Calculated mean nearest-neighbour distance and density are tabulated for 13 crystals of space group P6/mmm. Calculations were done with SCAN in VASP. The mean atomic mass is not a calculated result. It follows from the formula.

| crystal | mean nearest-neighbour distance (Å) | mean atomic mass (u) | density (g/cm³) |
|---|---|---|---|
| TaGa2 | 2.62 | 106.80 | 11.35 |
| SnSb | 3.07 | 120.23 | 7.17 |
| HfSi2 | 2.50 | 78.22 | 8.17 |
| WSe3 | 2.45 | 105.19 | 5.49 |
| SrGa2Ag3 | 2.81 | 91.78 | 7.45 |
| LuIr3B2 | 2.33 | 128.88 | 16.82 |
| VB2 | 1.91 | 24.19 | 5.21 |
| TiGa2 | 2.60 | 62.44 | 6.77 |
| Nb | 2.66 | 92.91 | 8.47 |
| TiC2 | 1.85 | 23.96 | 5.02 |
| Ta | 2.68 | 180.95 | 16.79 |
| WO3 | 1.90 | 57.96 | 6.44 |
| TiB2 | 1.95 | 23.16 | 4.52 |

At 3.07 Å, the mean nearest-neighbour distance of SnSb is the largest in the table. The smallest is that of TiC2, at 1.85 Å. A larger mean nearest-neighbour distance mostly goes with a higher mean atomic mass here. Compare SrGa2Ag3 (mean nearest-neighbour distance 2.81 Å, mean atomic mass 91.78 u) with LuIr3B2 (mean nearest-neighbour distance 2.33 Å, mean atomic mass 128.88 u). SrGa2Ag3 has the larger mean nearest-neighbour distance, yet the lower mean atomic mass. For Nb and Ta, the mean nearest-neighbour distance is nearly identical (2.66 Å, 2.68 Å), while the mean atomic mass is clearly different (92.91 u, 180.95 u).